For 11 crystals that contain iridium I computed the density of states near the Fermi level, density and bulk modulus using r2SCAN as implemented in the unnamed code. The values are collected below.

```
crystal     structure  DOS within 0.2 eV of the Fermi level (states/eV per atom)  density (g/cm³)  bulk modulus (GPa)
IrSn2        fluorite                                                       0.40            11.05              129.15
AlCuAgIr         P3m1                                                       0.38            11.27              162.12
ZrIrP2         P4/nmm                                                       0.41             8.97              168.11
MnCoIrGe        F-43m                                                       0.25            12.10              215.14
ThIr2     cubic Laves                                                       0.91            18.11              216.62
TiAlIrW         F-43m                                                       1.01            12.70              223.82
Ta2CuIr        I4/mmm                                                       0.72            16.77              240.27
TiAgIr2        P4/mmm                                                       0.78            15.07              244.37
TiAlIr2        P4/mmm                                                       0.35            13.36              247.51
CuIr           P4/mmm                                                       1.49            16.27              250.44
AgIrWMo          Pmm2                                                       0.65            15.70              270.68
```

AgIrWMo has the highest bulk modulus in the table, 270.68 GPa, and IrSn2 the lowest, 129.15 GPa. Where the density is higher, the bulk modulus tends to be higher too, with some exceptions. ThIr2 does not fit this: its density is higher than that of TiAlIr2 (18.11 g/cm³ against 13.36 g/cm³), yet its bulk modulus is lower (216.62 GPa against 247.51 GPa). These results say nothing about whether each crystal can actually be made, and some exist only on paper.